To get a feel for how such data can be read, we start from a table of 14 films with (110) faces. Their band gap, ionisation energy and electron affinity were calculated with r2SCAN+D3(BJ) in GPAW. The structures used here were not relaxed with the same method but had been relaxed beforehand with PBEsol.

```
crystal,crystal structure,film,band gap (eV),ionisation energy (eV),electron affinity (eV)
BaO(110),rock salt,11.7 Å,2.0,2.74,0.73
CsBr(110),CsCl type,6.0 Å,4.8,5.53,0.75
Na2BrCl(110),P4/mmm,14.4 Å,5.5,6.86,1.39
NaCl(110),rock salt,5.9 Å,4.9,6.37,1.49
SiC(110),zinc blende,"10.8 Å, H-capped",2.2,5.30,3.10
GaAgTe2(110),I-42d,4.5 Å,2.1,5.78,3.66
ZnSe(110),zinc blende,15.9 Å,2.2,5.95,3.73
Li3Ag2I5(110),–,"10 Å, Ag at the surface",2.3,6.08,3.81
Cd2TeSe(110),–,"9 Å, Te at the surface",1.6,5.44,3.81
InAlN2(110),I-42d,10.0 Å,1.4,5.51,4.13
CdSe(110),–,"9 Å, Se at the surface",1.8,5.98,4.19
GaP(110),–,"10 Å, P at the surface",1.2,5.60,4.37
AlP(110),zinc blende,15.5 Å,1.5,6.01,4.47
BP(110),zinc blende,20.8 Å,0.6,5.66,5.07
```

Of all the crystals listed, Na2BrCl(110) has the largest band gap (5.5 eV) and BP(110) the smallest (0.6 eV). As a rule of thumb for this table, a larger electron affinity mostly comes with a smaller band gap, even if not every pair of crystals follows it. We should not expect the rule to hold for every pair. For Li3Ag2I5(110) and BaO(110), the electron affinity values are 3.81 eV and 0.73 eV, so Li3Ag2I5(110) has the larger one, but the band gap values are 2.3 eV and 2.0 eV, and the band gap of Li3Ag2I5(110) is larger.